This entry holds the band gap and formation energy of 14 crystals of space group P1, as calculated with LDA in CP2K 2026.2.

\begin{tabular}{lrr}
\hline
crystal & band gap (eV) & formation energy (eV/atom) \\
\hline
InAgTeSe & 0.00 & -0.249 \\
Al10GaInP6N6 & 0.00 & -0.773 \\
Ga2In4Sb3AsP2 & 0.00 & -0.168 \\
ZrSi3Ge5Pb & 0.00 & 0.159 \\
AlGa2InSb3P & 0.00 & -0.155 \\
Si6GeSnC4 & 0.00 & 0.261 \\
Ga2In6Te6SeS & 0.00 & -0.329 \\
Mo3Se2S4 & 0.72 & -0.966 \\
Mg3Zn5Te2Se6 & 1.08 & -0.755 \\
Na2ZnSnO4 & 1.55 & -1.823 \\
Si2Se3S & 1.79 & -0.448 \\
ScAl6Ga4InN12 & 2.85 & -1.312 \\
ZrSi2GeN4O2 & 3.29 & -1.707 \\
ScTiInSiO7 & 3.43 & -3.053 \\
\hline
\end{tabular}

Of all entries, Si6GeSnC4 shows the highest formation energy (0.261 eV/atom) and ScTiInSiO7 the lowest (-3.053 eV/atom). Broadly, a larger band gap comes with a lower formation energy in this table, although the pattern is not strict. Si2Se3S and Mo3Se2S4 go against this tendency. Si2Se3S has the larger band gap (1.79 eV against 0.72 eV), yet its formation energy is higher (-0.448 eV/atom against -0.966 eV/atom). The 3 crystals that contain oxygen have a mean formation energy of -2.194 eV/atom, the others one of -0.430 eV/atom.